Listed below are 6 crystals with the cubic Laves structure together with their lattice parameter a and formation energy, each obtained from an LDA calculation in CP2K.

```
crystal  a (Å)  formation energy (eV/atom)
RbBi2    9.461                      -0.328
LaAl2    8.009                      -0.507
ZrCd2    7.852                      -0.055
CaAl2    7.842                      -0.374
ZrMo2    7.488                      -0.123
ZrZn2    7.208                      -0.334
```

Of the crystals listed, RbBi2 has the largest lattice parameter a, at 9.461 Å, and ZrZn2 the smallest lattice parameter a, at 7.208 Å. In this table the lattice parameter a and the formation energy vary without any obvious connection to one another.